**Calculated density, volume per atom and minimum direct gap for a set of crystals of space group P4_2/mnm**

I calculated the density, volume per atom and minimum direct gap of 9 crystals of space group P4_2/mnm with PBE in Quantum ESPRESSO. The results are in the table. The mean atomic masses are taken from the formulas and were not calculated.

```
crystal  density (g/cm³)  volume per atom (Å³)  minimum direct gap (eV)  mean atomic mass (u)
SiO2                4.15                 8.009                      5.1                 20.03
Al2MoO6             4.61                 9.835                      0.9                 27.32
Ga2MoO6             5.72                10.693                      0.6                 36.82
Li3AuO3             5.77                10.931                      2.1                 37.97
Li2TiF6             2.90                11.191                      4.5                 19.53
MgNb2O6             4.83                11.696                      2.2                 34.01
SnO2                6.63                12.586                      0.7                 50.24
In2MoO6             6.12                12.711                      0.9                 46.84
BeSe                4.02                18.191                      3.4                 43.99
```

Of the crystals in the table, SiO2 has the largest minimum direct gap, 5.1 eV, and Ga2MoO6 the smallest minimum direct gap, 0.6 eV. In most cases, the crystal with the higher density has the smaller minimum direct gap. An exception is In2MoO6: its density is higher than that of Ga2MoO6 (6.12 g/cm³ against 5.72 g/cm³), yet its minimum direct gap is larger (0.9 eV against 0.6 eV).